**Crystals of the WC type that contain platinum and their mean nearest-neighbour distance, lattice parameter c and maximum zone-centre phonon frequency without LO shift**

The table below lists mean nearest-neighbour distance, lattice parameter c and maximum zone-centre phonon frequency without LO shift for 7 crystals of the WC type that contain platinum. All values were calculated with PET-OMat-S in UPET.

| crystal | mean nearest-neighbour distance (Å) | c (Å) | max. phonon at Γ, no LO shift (cm⁻¹) |
|---|---|---|---|
| PtMo | 2.78 | 4.499 | 211 |
| CuPt | 2.68 | 4.334 | 229 |
| CoPt | 2.64 | 4.257 | 236 |
| LiPt | 2.64 | 4.201 | 415 |
| ZnPt | 2.67 | 4.193 | 218 |
| AlPt | 2.62 | 3.946 | 302 |
| PtTe | 2.83 | 3.349 | 64 |

The maximum zone-centre phonon frequency without LO shift of LiPt is the highest here, 415 cm⁻¹. The maximum zone-centre phonon frequency without LO shift of PtTe is the lowest, 64 cm⁻¹. Crystals with a larger mean nearest-neighbour distance mostly have a lower maximum zone-centre phonon frequency without LO shift. It is a tendency, not a strict rule. Against this, CuPt has a larger mean nearest-neighbour distance than ZnPt (2.68 Å against 2.67 Å). Its maximum zone-centre phonon frequency without LO shift, 229 cm⁻¹, is higher than that of ZnPt, 218 cm⁻¹.